Crystals that contain calcium: calculated formation energy, volume per atom and density

For 14 crystals that contain calcium, the formation energy, volume per atom and density were calculated with SevenNet-0 using SevenNet and are given below. The column with the mean atomic mass follows from the formula alone.

| crystal | formation energy (eV/atom) | mean atomic mass (u) | volume per atom (Å³) | density (g/cm³) |
|---|---|---|---|---|
| NaCa2LaTi4O12 (P-42m) | −3.1164 | 31.28 | 11.7 | 4.45 |
| Ba2CaNb4PbO12 (I4/mmm) | −2.5657 | 54.28 | 13.9 | 6.46 |
| BaCaZrHfO6 (Pm) | −3.2945 | 54.31 | 14.6 | 6.18 |
| Ca2Pt3O8 (R-3m) | −1.3781 | 61.03 | 13.7 | 7.41 |
| CaCu2Te2 (P-3m1) | −0.6496 | 84.47 | 24.5 | 5.72 |
| CaPt3PbO8 (R3m) | −1.0727 | 73.89 | 14.2 | 8.63 |
| Ca3ZnSe4 (Pm-3m) | −1.5674 | 62.69 | 24.8 | 4.19 |
| CaZnO2 (P3m1) | −2.0953 | 34.36 | 15.2 | 3.77 |
| CaRu2PbO6 (I-42m) | −1.3817 | 54.54 | 12.3 | 7.39 |
| CaPd2As2 (I4/mmm) | −0.7491 | 80.55 | 19.5 | 6.85 |
| CaCu5 (P6/mmm) | −0.1291 | 59.63 | 15.2 | 6.53 |
| Ba3Sr2CaO6 (P-62m) | −2.5837 | 60.28 | 19.1 | 5.25 |
| Ca2PbF6 (P-3m1) | −3.3749 | 44.59 | 15.2 | 4.88 |
| Ca3AsPO8 (R3m) | −2.5748 | 27.24 | 12.5 | 3.62 |

Of the crystals listed, CaCu5 has the highest formation energy (−0.1291 eV/atom) and Ca2PbF6 the lowest (−3.3749 eV/atom). Crystals with a higher formation energy mostly have a higher mean atomic mass as well. CaZnO2 and BaCaZrHfO6 run against this tendency. The formation energy is −2.0953 eV/atom for CaZnO2 and −3.2945 eV/atom for BaCaZrHfO6, but the mean atomic mass of CaZnO2, 34.36 u, is lower than that of BaCaZrHfO6, 54.31 u. A mean formation energy of −2.8146 eV/atom is found for the 3 crystals that contain barium, against −1.6445 eV/atom for the remaining ones.